For each of 11 films that contain tungsten, the table gives the surface energy and density of states near the Fermi level as calculated with PBEsol in VASP 6.6.1.

```
crystal           crystal structure   film  surface energy (J/m²)  DOS within 0.2 eV of the Fermi level (states/eV per atom)
TaWMo(100)                     Fmm2  4.8 Å                   3.77                                                       1.41
TaNbW2Si8(010)                 Cmm2  4.0 Å                   2.44                                                       0.92
AlWAs(110)                     I4mm  4.6 Å                   1.80                                                       0.89
WMo2(010)                      C2/m  8.9 Å                   3.28                                                       0.87
NbW(010)                       Cmme  9.1 Å                   2.96                                                       0.85
WMo3(110)                    P4/mmm  8.9 Å                   3.21                                                       0.81
TiAl2W3C2(11-20)               P3m1  4.5 Å                   2.83                                                       0.73
WMoSi4(110)                  P4/mmm  4.5 Å                   2.43                                                       0.70
TiW2CN2(11-20)                P-6m2  5.7 Å                   3.58                                                       0.69
WMo3Si8(010)                   Immm  7.8 Å                   2.64                                                       0.59
HfWCN(11-20)                   P3m1  8.9 Å                   3.08                                                       0.55
```

No clear link between the density of states near the Fermi level and the surface energy appears in these data. Compare WMoSi4(110) and TiW2CN2(11-20): close in density of states near the Fermi level (0.70 states/eV per atom, 0.69 states/eV per atom), they are well apart in surface energy (2.43 J/m², 3.58 J/m²).